## Calculated maximum shift of a host atom, density of states near the Fermi level and defect formation energy for boron interstitials

For 12 boron interstitials, the maximum shift of a host atom, density of states near the Fermi level and defect formation energy given here were computed at the PBE level using Quantum ESPRESSO 7.5.

| crystal | crystal structure | defect | max. shift of a host atom (Å) | DOS within 0.4 eV of the Fermi level (states/eV per atom) | defect formation energy (eV) |
|---|---|---|---|---|---|
| KIr4O8 | I4/m | B interstitial, cell of 27 atoms | 1.55 | 0.463 | 0.0 |
| Hf5CN4 | R-3m | B interstitial, cell of 31 atoms | 1.48 | 0.243 | 4.0 |
| MgRh | CsCl type | B interstitial, cell of 33 atoms | 0.54 | 0.544 | 0.1 |
| TiAu | P4/nmm | B interstitial, cell of 33 atoms | 0.40 | 0.614 | 1.2 |
| Nb8CN7 | P-3m1 | B interstitial, cell of 33 atoms | 0.40 | 0.269 | 5.3 |
| Mo3B2 | P4/mbm | B interstitial, cell of 31 atoms | 0.38 | 0.534 | 2.8 |
| Ru | hcp | B interstitial, cell of 37 atoms | 0.12 | 0.812 | 1.1 |
| Co3W | Cu3Au type | B interstitial, cell of 33 atoms | 0.12 | 0.788 | 0.1 |
| VPt3 | Cu3Au type | B interstitial, cell of 33 atoms | 0.10 | 0.982 | 0.9 |
| NbN | WC type | B interstitial, cell of 37 atoms | 0.08 | 0.202 | 4.3 |
| MoC | WC type | B interstitial, cell of 37 atoms | 0.06 | 0.191 | 0.4 |
| Co23B6 | Fm-3m | B interstitial, cell of 30 atoms | 0.04 | 1.060 | 0.9 |

Within this table, knowing the maximum shift of a host atom of a crystal gives little indication of its density of states near the Fermi level. Among the crystals listed, the B interstitial in KIr4O8 has the largest maximum shift of a host atom, at 1.55 Å, while the B interstitial in Co23B6 has the smallest, at 0.04 Å. The energies listed are those of neutral defects, taking the pure elements as the source and sink of the exchanged atoms.